## Table of density of states near the Fermi level and work function: films with (100) faces

This table covers 20 films with (100) faces. Their density of states near the Fermi level and work function come from r2SCAN calculations run in the unnamed code. Before these calculations, all structures had been relaxed with PBE.

| crystal | crystal structure | film | DOS within 0.2 eV of the Fermi level (states/eV per atom) | work function (eV) |
|---|---|---|---|---|
| SrCa5(100) | C2/m | 9.7 Å | 1.4 | 2.96 |
| Hf4CdPd(100) | C2/m | 11.8 Å | 1.3 | 3.99 |
| LaGa2Ni(100) | Cmmm | 4.3 Å | 1.0 | 3.43 |
| TiVCo2Si2(100) | Pmn2_1 | 3.6 Å | 1.0 | 4.63 |
| Ni3Pt(100) | C2/m | 8.5 Å | 0.9 | 4.95 |
| FeNi(100) | C2/m | 12.4 Å | 0.8 | 4.86 |
| Zr3Ta2C5(100) | R-3m | 5.6 Å | 0.8 | 4.77 |
| Fe2CoNi(100) | Imm2 | 4.9 Å | 0.7 | 4.24 |
| TiNb3N4(100) | Imm2 | 4.4 Å | 0.7 | 3.83 |
| VRuN(100) | I-4m2 | 8.1 Å | 0.7 | 4.18 |
| Ru2SbP(100) | Pmn2_1 | 9.4 Å | 0.7 | 4.80 |
| NiPb3P4(100) | I-42m | 5.9 Å | 0.6 | 4.32 |
| Mn2AlSb(100) | – | 10 Å, Sb at the surface | 0.6 | 4.29 |
| Al6Co(100) | C2/m | 4.3 Å | 0.6 | 4.33 |
| NiGe(100) | Pnma | 8.1 Å | 0.6 | 4.75 |
| NiPdSiGe(100) | Pmn2_1 | 3.5 Å | 0.5 | 4.75 |
| TaWSi2Ge2(100) | C2/m | 16.4 Å | 0.4 | 4.39 |
| AlCu(100) | C2/m | 6.0 Å | 0.4 | 4.26 |
| TaWN2(100) | Imm2 | 7.3 Å | 0.4 | 4.70 |
| Ta4NbC5(100) | C2/m | 18.3 Å | 0.3 | 4.19 |

Sorting by the density of states near the Fermi level leaves the work function without a clear pattern. Ni3Pt(100) has the largest work function, 4.95 eV, while SrCa5(100) has the smallest, 2.96 eV.